## Results for sheets that contain selenium: electron affinity and minimum direct gap

For 8 sheets that contain selenium, the electron affinity and minimum direct gap were calculated with r2SCAN+rVV10 in VASP 6.6.1. The results are given in the following table. Structural relaxation was carried out in advance with r2SCAN+D3(BJ), not with the method used for the values reported here.

| crystal | form | electron affinity (eV) | minimum direct gap (eV) |
|---|---|---|---|
| Zr2HfTiSe8 | 2 layers | 5.41 | 0.377 |
| ZrHfSe4 | 2 layers | 5.14 | 0.790 |
| Bi2Se3 | 2 layers | 5.06 | 0.822 |
| HfSe2 | 2 layers | 5.00 | 1.781 |
| Sb2Se3 | 2 layers | 4.88 | 0.510 |
| HfTeSe | 2 layers | 4.80 | 0.965 |
| As2Se3 | 2 layers | 4.43 | 0.957 |
| GaSe | 3 layers | 3.74 | 1.834 |

In general, crystals with a larger electron affinity have a smaller minimum direct gap, although the relation is not strict. One exception is Bi2Se3, compared with Sb2Se3. Although the electron affinity of Bi2Se3 is larger (5.06 eV against 4.88 eV), its minimum direct gap (0.822 eV) is larger than that of Sb2Se3 (0.510 eV).